Listed below are 11 crystals of space group I4_1/amd with their Young's modulus and elastic constant C33. All values were calculated with PET-MAD-S 1.6, using UPET.

```
crystal  Young's modulus (GPa)  C33 (GPa)
HfO2                     109.1     217.00
WPbO4                     47.7     142.55
ZrTiC2                   389.8     471.15
CaWO4                     80.7     154.71
SrWO4                     63.7     148.88
V2N                      277.7     371.57
SiO2                     403.5     375.94
La2BiTe                   55.4     116.62
ScInN2                   296.8     306.66
BaLi4P2                   32.4      71.94
TiRu2                    123.2     232.27
```

On the whole, the Young's modulus is higher where the elastic constant C33 is higher. One exception: WPbO4 has a higher elastic constant C33 than La2BiTe, 142.55 GPa against 116.62 GPa, but a lower Young's modulus, 47.7 GPa against 55.4 GPa. Mean Young's modulus: 64.0 GPa for the 3 crystals that contain tungsten, 211.0 GPa for the rest. The Young's modulus ranges from 32.4 GPa for BaLi4P2 to 403.5 GPa for SiO2.